Below are densities for 9 crystals of space group P-62m. The values come from PBE calculations run in Quantum ESPRESSO 7.5. The mean atomic mass is not a calculated result. It follows from the formula.

```
crystal     mean atomic mass (u)  density (g/cm³)
CoNiP                       49.5            7.600
ZrRuP                       74.4            8.052
NbRuB                       68.3            9.188
Pd2Si                       80.3            9.229
AlRuW                      104.0           11.406
AlRu3W3Si2                 104.2           11.892
ZrHfRe2Si2                 116.4           12.062
Hf6CoBi2                   172.0           13.200
Zn3Cu2Au7                  141.8           14.467
```

Zn3Cu2Au7 has the highest density in the table, 14.467 g/cm³. CoNiP has the lowest, 7.600 g/cm³. Sorting by mean atomic mass brings out a trend. A higher mean atomic mass generally means a higher density. Against the trend, ZrRuP has a higher mean atomic mass than NbRuB, 74.4 u against 68.3 u, and a density that is lower, 8.052 g/cm³ against 9.188 g/cm³. Why is ZrRuP less dense than NbRuB when its atoms are heavier? Its volume per atom is 15.35 Å³, against 12.34 Å³. Density is mean atomic mass divided by volume per atom, so the extra room accounts for it.